Results for crystals of space group P3m1: volume per atom, formation energy and band gap

We calculated the volume per atom, formation energy and band gap of 8 crystals of space group P3m1 with AM05, using SIESTA, and collected the results in this table. No calculation is needed for the mean atomic mass, since the formula fixes it.

\begin{tabular}{lrrrr}
\hline
crystal & volume per atom (Å³) & formation energy (eV/atom) & band gap (eV) & mean atomic mass (u) \\
\hline
ZrSi3O8 & 20.25 & -2.80 & 5.09 & 25 \\
VSiC2 & 10.86 & 0.03 & 0.00 & 26 \\
NbSiC2 & 12.22 & 0.05 & 0.00 & 36 \\
Rb2KNb3O9 & 13.33 & -2.57 & 2.21 & 42 \\
Mg4Se3S & 26.01 & -1.25 & 2.76 & 46 \\
Ga3InAsN3 & 15.23 & -0.21 & 0.00 & 55 \\
TaSiC2 & 12.19 & 0.02 & 0.00 & 58 \\
AgSbSe2 & 29.73 & 0.01 & 0.51 & 97 \\
\hline
\end{tabular}

- On average, the band gap is 0.00 eV for the 3 crystals that contain carbon and 2.11 eV for the rest.
- There is a general tendency here: the formation energy is mostly lower where the band gap is larger.
- Mg4Se3S doesn't follow this tendency: its band gap is larger than that of Rb2KNb3O9 (2.76 eV against 2.21 eV), yet its formation energy is higher (-1.25 eV/atom against -2.57 eV/atom).